# Point defects in crystals that contain nitrogen, calculated distance to the site's neighbours and maximum atomic spin moment

We calculated distance to the site's neighbours and maximum atomic spin moment for 10 point defects in crystals that contain nitrogen with PBEsol. Quantum ESPRESSO was used for all runs. The results are listed below.

```
crystal    crystal structure                                                             defect  mean distance to neighbours (Å)  max. spin moment of an atom (μB)
InN              zinc blende                                         Fe-doped, cell of 32 atoms                           1.9677                               3.4
TiWN2                  P-6m2                                         Mn-doped, cell of 36 atoms                           2.1741                               2.3
CrN                rock salt                                          W-doped, cell of 32 atoms                           2.0940                               1.9
FeN                    I-4m2                  12.5% Se, +2.4% biaxial strain in the (001) plane                           2.2438                               0.9
Zr4Ti4N5               P-4m2                                          V-doped, cell of 26 atoms                           2.1439                               0.6
LaY2N3                 P-3m1                                          C-doped, cell of 24 atoms                           2.5532                               0.4
InAlN2                  P3m1                                         Pb-doped, cell of 36 atoms                           2.2584                               0.2
ScAl7N8                   Cm                                                           14.3% Hg                           2.2256                               0.2
MgGa2GeN4               Pmm2  Bi-doped, +2% biaxial strain in the (001) plane, cell of 32 atoms                           2.2092                               0.2
ScGaN2                  R-3m                                         Cd-doped, cell of 28 atoms                           2.3001                               0.1
```

In most cases, the crystal with the larger distance to the site's neighbours has the smaller maximum atomic spin moment. Compare FeN with 12.5% Se with Bi-doped MgGa2GeN4. The distance to the site's neighbours is 2.2438 Å for FeN with 12.5% Se and 2.2092 Å for Bi-doped MgGa2GeN4. The maximum atomic spin moment is 0.9 μB for FeN with 12.5% Se and 0.2 μB for Bi-doped MgGa2GeN4, so FeN with 12.5% Se has the larger maximum atomic spin moment despite its larger distance to the site's neighbours. For Fe-doped InN the maximum atomic spin moment is 3.4 μB, the largest value here. For Cd-doped ScGaN2 it is 0.1 μB, the smallest value.